### Crystals that contain scandium, computed density and mean nearest-neighbour distance

The table below lists the density and mean nearest-neighbour distance of 11 crystals that contain scandium, calculated with SevenNet-0 in SevenNet. The mean atomic mass listed in the table is not a calculated result. It follows directly from the chemical formula.

| crystal | structure | mean atomic mass (u) | density (g/cm³) | mean nearest-neighbour distance (Å) |
|---|---|---|---|---|
| Sc4InB2N7 | Cm | 29.6 | 4.076 | 1.858 |
| ScGaN2 | P-4m2 | 35.7 | 4.483 | 2.027 |
| ScAlGaN3 | I4mm | 30.6 | 5.079 | 2.028 |
| Sc2O3 | R3m | 27.6 | 3.644 | 2.071 |
| KScNb2O6 | Amm2 | 36.6 | 4.518 | 2.097 |
| Sc2MnBiO6 | R3 | 45.0 | 5.844 | 2.108 |
| Sc3AlN4 | P2/m | 27.2 | 4.202 | 2.173 |
| Sc3AlIn2N6 | Cm | 39.6 | 5.682 | 2.197 |
| Sr2ScBiO6 | Imm2 | 52.5 | 5.963 | 2.199 |
| La3ScO6 | R-3 | 55.8 | 5.552 | 2.235 |
| ScAlIn2N4 | R3m | 44.7 | 6.404 | 2.239 |

- The largest mean nearest-neighbour distance in the table belongs to ScAlIn2N4, at 2.239 Å. The smallest belongs to Sc4InB2N7, at 1.858 Å.
- On the whole, the density is higher where the mean nearest-neighbour distance is larger, though the tendency is not strict.
- The tendency does not hold for Sc3AlN4 and ScAlGaN3. Although the mean nearest-neighbour distance of Sc3AlN4 is larger (2.173 Å, compared with 2.028 Å), its density of 4.202 g/cm³ is lower than the 5.079 g/cm³ of ScAlGaN3.
- The same departure is seen for Sc2O3 relative to ScGaN2. Although Sc2O3 has the larger mean nearest-neighbour distance (2.071 Å against 2.027 Å for ScGaN2), its density, 3.644 g/cm³, is lower than that of ScGaN2, which is 4.483 g/cm³.
- For KScNb2O6 and Sc2MnBiO6 the mean nearest-neighbour distance is 2.097 Å and 2.108 Å, nearly equal, whereas the density is clearly different, 4.518 g/cm³ and 5.844 g/cm³.